# Calculated elastic constant C33, bulk modulus, lattice parameter a and minimum optical phonon frequency of crystals of space group I4/mmm that contain tin

For 11 crystals of space group I4/mmm that contain tin, the elastic constant C33, bulk modulus, lattice parameter a and minimum optical phonon frequency were calculated with PET-OMAD-S using UPET 0.3.1, and the results are given in the following table.

```json
[
  {"crystal": "Au2Sn", "C33 (GPa)": 179, "bulk modulus (GPa)": 105.11, "a (Å)": 3.682, "min. optical phonon at Γ (cm⁻¹)": 75.8},
  {"crystal": "ZnSn4Te5", "C33 (GPa)": 115, "bulk modulus (GPa)": 44.75, "a (Å)": 4.382, "min. optical phonon at Γ (cm⁻¹)": -74.4},
  {"crystal": "Cs2Mg5Sn3", "C33 (GPa)": 26, "bulk modulus (GPa)": 20.51, "a (Å)": 5.108, "min. optical phonon at Γ (cm⁻¹)": -31.3},
  {"crystal": "Na2Mg5Sn3", "C33 (GPa)": 43, "bulk modulus (GPa)": 26.75, "a (Å)": 4.661, "min. optical phonon at Γ (cm⁻¹)": 47.0},
  {"crystal": "V2Sn", "C33 (GPa)": 252, "bulk modulus (GPa)": 150.57, "a (Å)": 3.234, "min. optical phonon at Γ (cm⁻¹)": 179.5},
  {"crystal": "In2AuSn2", "C33 (GPa)": 59, "bulk modulus (GPa)": 54.43, "a (Å)": 3.336, "min. optical phonon at Γ (cm⁻¹)": 31.8},
  {"crystal": "Sn5Te4Se", "C33 (GPa)": 127, "bulk modulus (GPa)": 46.31, "a (Å)": 4.401, "min. optical phonon at Γ (cm⁻¹)": -56.3},
  {"crystal": "In2AgSn2", "C33 (GPa)": 57, "bulk modulus (GPa)": 50.94, "a (Å)": 3.294, "min. optical phonon at Γ (cm⁻¹)": 28.6},
  {"crystal": "Rb2Mg5Sn3", "C33 (GPa)": 27, "bulk modulus (GPa)": 21.02, "a (Å)": 5.064, "min. optical phonon at Γ (cm⁻¹)": -30.1},
  {"crystal": "In2CuSn2", "C33 (GPa)": 54, "bulk modulus (GPa)": 51.75, "a (Å)": 3.216, "min. optical phonon at Γ (cm⁻¹)": 18.2},
  {"crystal": "Cd2SnS3", "C33 (GPa)": 137, "bulk modulus (GPa)": 70.54, "a (Å)": 3.910, "min. optical phonon at Γ (cm⁻¹)": 45.3}
]
```

The highest minimum optical phonon frequency in the table was that of V2Sn (179.5 cm⁻¹), and the lowest was that of ZnSn4Te5 (-74.4 cm⁻¹). Crystals with a higher minimum optical phonon frequency tended to have a higher bulk modulus as well. One exception was Na2Mg5Sn3, whose minimum optical phonon frequency of 47.0 cm⁻¹ was higher than the 18.2 cm⁻¹ of In2CuSn2, while its bulk modulus, 26.75 GPa, was lower than that of In2CuSn2, 51.75 GPa. In the comparison of Cs2Mg5Sn3 with ZnSn4Te5, the tendency did not hold either. Cs2Mg5Sn3 reached the higher minimum optical phonon frequency of the two (-31.3 cm⁻¹ versus -74.4 cm⁻¹), yet its bulk modulus (20.51 GPa) was lower than that of ZnSn4Te5 (44.75 GPa). Each step down the group in the series In2CuSn2 18.2 cm⁻¹, In2AgSn2 28.6 cm⁻¹, In2AuSn2 31.8 cm⁻¹ brought an increase in the minimum optical phonon frequency.

Where the table gave a phonon frequency below zero, this was to be read as an imaginary frequency, and it showed that the structure was unstable in this form.